For 16 point defects in crystals that contain selenium, the distance to the site's neighbours and change in volume per atom were calculated with r2SCAN+D3(BJ) using the unnamed code. The results are given in the table below.

| crystal | crystal structure | defect | mean distance to neighbours (Å) | change in volume (%) |
|---|---|---|---|---|
| KNaSe | half-Heusler | P-doped, cell of 24 atoms | 3.144 | 0.3 |
| Hf2TeSe2S | P3m1 | 12.5% I | 2.939 | 1.5 |
| SiSe2 | Ibam | Bi-doped, cell of 48 atoms | 2.813 | 2.5 |
| NbSeS | Pm | 25% Bi | 2.798 | 8.4 |
| Ga3InTeSe3 | P3m1 | 8.33% Bi | 2.678 | 1.6 |
| TeSe | P2 | 8.33% Sb | 2.671 | -1.8 |
| GeSeS | P-3m1 | 4.17% In | 2.670 | 0.7 |
| WMoSe2S2 | P3m1 | Br-doped, cell of 36 atoms | 2.639 | 0.8 |
| Cd2SeS | P-4m2 | As-doped, cell of 32 atoms | 2.577 | 0.6 |
| Ti3SeS5 | P3m1 | As-doped, cell of 36 atoms | 2.571 | -0.5 |
| Mo4Se3S5 | P3m1 | 20% As | 2.560 | -0.1 |
| W2Mo3Se7S3 | Cm | Cl-doped, cell of 30 atoms | 2.529 | 0.4 |
| TiMo3Te2Se6 | Imm2 | As-doped, cell of 24 atoms | 2.509 | -0.4 |
| MoSe2 | P6_3/mmc | 25% V | 2.482 | -0.2 |
| ReWMo2Se8 | Imm2 | 12.5% P | 2.410 | -4.1 |
| GaSe | P-6m2 | Cu-doped, cell of 32 atoms | 2.340 | -1.8 |

Crystals with a larger change in volume per atom generally had a larger distance to the site's neighbours, although the trend was not strict. The trend was broken by Cl-doped W2Mo3Se7S3 and TeSe with 8.33% Sb: although the change in volume per atom was larger for Cl-doped W2Mo3Se7S3 (0.4 %) than for TeSe with 8.33% Sb (-1.8 %), the distance to the site's neighbours of Cl-doped W2Mo3Se7S3 was smaller, at 2.529 Å against 2.671 Å. The change in volume per atom was largest for NbSeS with 25% Bi (8.4 %) and smallest for ReWMo2Se8 with 12.5% P (-4.1 %).